### Table of effective hole mass, band gap and effective electron mass for crystals that contain aluminium

Below are 10 crystals that contain aluminium with their effective hole mass, band gap and effective electron mass. The values come from calculations with revTPSS, run in VASP 6.6.1. All structures had been relaxed with PBE first. That is a different method from the one used here. Mean atomic mass is fixed by the formula. It is not an output of the calculations.

```json
[
  {"crystal": "ScAl2BN4 (P3m1)", "hole mass (mₑ)": 1.0, "mean atomic mass (u)": 20.7, "band gap (eV)": 2.34, "electron mass (mₑ)": 0.80},
  {"crystal": "Al2InBN4 (P3m1)", "hole mass (mₑ)": 0.6, "mean atomic mass (u)": 29.5, "band gap (eV)": 1.00, "electron mass (mₑ)": 0.27},
  {"crystal": "Al2AsP (R3m)", "hole mass (mₑ)": 0.3, "mean atomic mass (u)": 40.0, "band gap (eV)": 1.35, "electron mass (mₑ)": 0.32},
  {"crystal": "LuYAl2O6 (P-3m1)", "hole mass (mₑ)": 1.1, "mean atomic mass (u)": 41.4, "band gap (eV)": 3.55, "electron mass (mₑ)": 0.37},
  {"crystal": "Al3As2P (P3m1)", "hole mass (mₑ)": 0.3, "mean atomic mass (u)": 43.6, "band gap (eV)": 1.40, "electron mass (mₑ)": 0.32},
  {"crystal": "AlGa3P4 (R3m)", "hole mass (mₑ)": 0.3, "mean atomic mass (u)": 45.0, "band gap (eV)": 1.47, "electron mass (mₑ)": 0.39},
  {"crystal": "AlGa2In3P6 (Pm)", "hole mass (mₑ)": 0.2, "mean atomic mass (u)": 58.1, "band gap (eV)": 1.09, "electron mass (mₑ)": 0.10},
  {"crystal": "Al3SbAs2 (C222)", "hole mass (mₑ)": 0.2, "mean atomic mass (u)": 58.8, "band gap (eV)": 0.97, "electron mass (mₑ)": 0.16},
  {"crystal": "Al7Sb3As4 (R3m)", "hole mass (mₑ)": 0.3, "mean atomic mass (u)": 61.0, "band gap (eV)": 0.75, "electron mass (mₑ)": 0.11},
  {"crystal": "Al2GaInSb4 (P1)", "hole mass (mₑ)": 0.1, "mean atomic mass (u)": 90.7, "band gap (eV)": 0.41, "electron mass (mₑ)": 0.04}
]
```

Crystals with a larger effective electron mass mostly have a larger band gap. One exception is Al3SbAs2. It has a larger effective electron mass than AlGa2In3P6 (0.16 mₑ against 0.10 mₑ), but a smaller band gap (0.97 eV against 1.09 eV). The band gap ranges from 0.41 eV for Al2GaInSb4 to 3.55 eV for LuYAl2O6. Mean band gap of the 3 crystals that contain antimony: 0.71 eV. Mean band gap of the others: 1.74 eV.